### Electron affinity, band gap and ionisation energy computed for films that contain nitrogen

We collect here the electron affinity, band gap and ionisation energy of 10 films that contain nitrogen. Each value was computed with HSE06 using VASP 6.6.1. The crystal structures were relaxed beforehand with PBE.

| crystal | crystal structure | film | electron affinity (eV) | band gap (eV) | ionisation energy (eV) |
|---|---|---|---|---|---|
| BN(10-10) | wurtzite | 4.4 Å | 1.041 | 5.517 | 6.558 |
| Y2ScAlN4(11-20) | R3m | 8.2 Å | 2.005 | 1.562 | 3.567 |
| YScN2(110) | – | 10 Å, Y at the surface | 2.571 | 1.142 | 3.713 |
| AlGaPN(11-20) | P3m1 | 3.5 Å | 2.860 | 3.307 | 6.167 |
| Al3PN2(110) | Cmc2_1 | 5.0 Å | 3.572 | 2.866 | 6.438 |
| GaN(110) | zinc blende | 4.8 Å | 4.012 | 2.307 | 6.319 |
| Al2PN(11-20) | R3m | 5.2 Å | 4.074 | 1.695 | 5.768 |
| InBPN(11-20) | R3m | 6.8 Å | 4.093 | 1.239 | 5.332 |
| SiGeN2O(010) | Cm | 9.0 Å | 4.247 | 3.204 | 7.451 |
| Ge2N2O(010) | Cmc2_1 | 11.7 Å | 4.434 | 3.043 | 7.477 |

Crystals with a higher ionisation energy tend to have a larger band gap. The trend does not hold for Al3PN2(110) relative to AlGaPN(11-20). The ionisation energy is higher for Al3PN2(110) (6.438 eV) than for AlGaPN(11-20) (6.167 eV). The band gap of Al3PN2(110) (2.866 eV) is nonetheless smaller than that of AlGaPN(11-20) (3.307 eV).